Effective hole mass, Young's modulus and refractive index of crystals that contain oxygen

In the table, 11 crystals that contain oxygen are given with their effective hole mass, Young's modulus and refractive index, which were obtained from PBEsol calculations in VASP.

\begin{tabular}{lrrrr}
\hline
crystal & structure & hole mass (mₑ) & Young's modulus (GPa) & long-wavelength refractive index \\
\hline
Si2GeSnO8 & Pm & 1.37 & 359 & 2.00 \\
Li2TaPO6 & R3 & 2.26 & 328 & 2.16 \\
MgSiO3 & R32 & 2.70 & 323 & 1.81 \\
HfGeSn2O8 & P2/m & 1.60 & 258 & 2.15 \\
BiVO4 & P4/nbm & 0.43 & 128 & 2.83 \\
Ta2PbO6 & P-31m & 0.65 & 119 & 2.28 \\
La2HfPbO6 & R-3 & 0.90 & 118 & 2.29 \\
ZrCdO3 & R32 & 1.54 & 113 & 2.25 \\
WMoPb2O8 & I-4 & 1.36 & 70 & 2.30 \\
BaMo2PbO8 & I-4 & 2.47 & 62 & 2.12 \\
Pb2SeSO6 & Pm & 1.87 & 54 & 2.18 \\
\hline
\end{tabular}

Crystals with a larger effective hole mass tend to have a lower refractive index. Li2TaPO6 and Si2GeSnO8 go against this. Although the effective hole mass of Li2TaPO6 (2.26 mₑ) is larger than that of Si2GeSnO8 (1.37 mₑ), a higher refractive index is obtained for Li2TaPO6: 2.16 against 2.00. Among the listed crystals, the effective hole mass is largest for MgSiO3, at 2.70 mₑ, and smallest for BiVO4, at 0.43 mₑ.